Calculations with VASP at the PBEsol level have now been completed for 10 point defects in crystals that contain oxygen, and the table gives their maximum shift of a host atom, gap between filled and empty levels, outward shift of the neighbours and defect formation energy.

| crystal | crystal structure | defect | max. shift of a host atom (Å) | gap between filled and empty levels (eV) | mean outward shift of neighbours (Å) | defect formation energy (eV) |
|---|---|---|---|---|---|---|
| Fe3PO7 | R3m | P-on-Fe antisite, cell of 33 atoms | 0.796 | 0.000 | −0.306 | −3.43 |
| PbGeO3 | cubic perovskite | Ge vacancy, cell of 39 atoms | 0.458 | 0.000 | 0.140 | 5.88 |
| AlGaO3 | R32 | Ga vacancy, cell of 39 atoms | 0.329 | 0.000 | 0.141 | 9.02 |
| ZrHfTi2O8 | I-4 | O vacancy (site 2 of 2), cell of 23 atoms | 0.239 | 0.519 | −0.141 | 5.58 |
| Ti2SO | Imm2 | S vacancy, cell of 31 atoms | 0.156 | 0.015 | −0.077 | 3.88 |
| ScAlCu2O4 | C2/m | Al-on-Sc antisite, cell of 32 atoms | 0.154 | 1.969 | −0.143 | 1.14 |
| CdAs2O6 | P-31m | O vacancy, cell of 26 atoms | 0.147 | 1.328 | −0.060 | 3.69 |
| Sc2GaInO6 | P-3m1 | Ga-on-Sc antisite, cell of 30 atoms | 0.114 | 2.088 | −0.085 | 3.59 |
| Mg3ZnO4 | Pm | O vacancy (site 3 of 4), cell of 31 atoms | 0.027 | 1.800 | 0.009 | 6.21 |
| WMoO6 | P4mm | Mo-on-W antisite, cell of 32 atoms | 0.016 | 0.069 | −0.010 | 0.82 |

The largest outward shift of the neighbours in the table belongs to the Ga vacancy in AlGaO3, at 0.141 Å, and the smallest to the P-on-Fe antisite in Fe3PO7, at −0.306 Å. Crystals with a higher defect formation energy mostly have a larger outward shift of the neighbours as well, though not in every case. For the O vacancy in ZrHfTi2O8 and the Mo-on-W antisite in WMoO6, things go the other way: the O vacancy in ZrHfTi2O8 leads in defect formation energy with 5.58 eV against 0.82 eV, but its outward shift of the neighbours is smaller, at −0.141 Å compared with −0.010 Å.